Computed ionisation energy and band gap of films with (010) faces that contain phosphorus

PBEsol calculations with VASP 6.6.1 were performed for 10 films with (010) faces that contain phosphorus, and the resulting ionisation energy and band gap are given in the table.

| crystal | crystal structure | film | ionisation energy (eV) | band gap (eV) |
|---|---|---|---|---|
| Ga5SbAs2P2(010) | Cm | 4.0 Å | 5.246 | 1.52 |
| AlGa2In2P5(010) | Cm | 4.0 Å | 5.601 | 1.84 |
| AlGaIn3P5(010) | Cm | 4.0 Å | 5.551 | 1.84 |
| Ga4InAs2P3(010) | Cm | 5.9 Å | 5.176 | 0.27 |
| AlGa2AsP2(010) | Imm2 | 7.8 Å | 5.321 | 1.04 |
| Cd2AsP(010) | – | 8 Å, P at the surface | 4.745 | 0.65 |
| GaAlP2(010) | Pmc2_1 | 6.7 Å | 5.516 | 1.68 |
| Al2GaIn3As3P3(010) | Cm | 12.3 Å | 5.217 | 1.07 |
| B4PN3(010) | Cm | 3.9 Å | 5.386 | 0.41 |
| GaInAsP(010) | Pm | 18.3 Å | 5.014 | 0.91 |

Averaged over the 5 crystals that contain aluminium, the band gap amounts to 1.49 eV. The average over the rest of the table is 0.75 eV. As a general tendency, crystals whose band gap is larger also have a higher ionisation energy. One counterexample is found in Al2GaIn3As3P3(010), whose band gap is larger than that of B4PN3(010) (1.07 eV against 0.41 eV) while its ionisation energy is lower (5.217 eV against 5.386 eV).